The table lists the gap between filled and empty levels, maximum shift of a host atom and defect formation energy of 7 point defects in crystals that contain magnesium, all calculated with PBE in GPAW.

| crystal | crystal structure | defect | gap between filled and empty levels (eV) | max. shift of a host atom (Å) | defect formation energy (eV) |
|---|---|---|---|---|---|
| MgZnO2 | Pmn2_1 | Zn interstitial, cell of 33 atoms | 1.37 | 1.1 | 3.6 |
| MgZnF4 | Cmmm | H interstitial, −2% biaxial strain in the (001) plane, cell of 25 atoms | 1.67 | 0.3 | 3.0 |
| MgGeP2 | I-42d | Ge vacancy, cell of 31 atoms | 0.90 | 1.7 | 2.8 |
| CaMgC4 | Cm | C vacancy (site 4 of 4), cell of 23 atoms | 0.54 | 0.8 | 2.7 |
| MgCd3Te4 | P3m1 | Te vacancy (site 1 of 4), cell of 31 atoms | 1.06 | 1.4 | 2.6 |
| MgCu2SnTe4 | I-4 | Cu vacancy (site 2 of 2), cell of 31 atoms | 0.00 | 0.1 | 0.5 |
| Mg2Si | antifluorite | Li interstitial, cell of 25 atoms | 0.00 | 0.1 | 0.0 |

The Zn interstitial in MgZnO2 has the highest defect formation energy in the table, 3.6 eV, while the Li interstitial in Mg2Si has the lowest, 0.0 eV. On the whole, the crystals with a higher defect formation energy are also the ones with a larger gap between filled and empty levels. The trend fails for the Zn interstitial in MgZnO2 and the H interstitial in MgZnF4. The Zn interstitial in MgZnO2 leads in defect formation energy, 3.6 eV to 3.0 eV, and yet its gap between filled and empty levels of 1.37 eV is smaller than the 1.67 eV of the H interstitial in MgZnF4.

These are neutral defects. The energies assume that atoms are exchanged with the pure elements.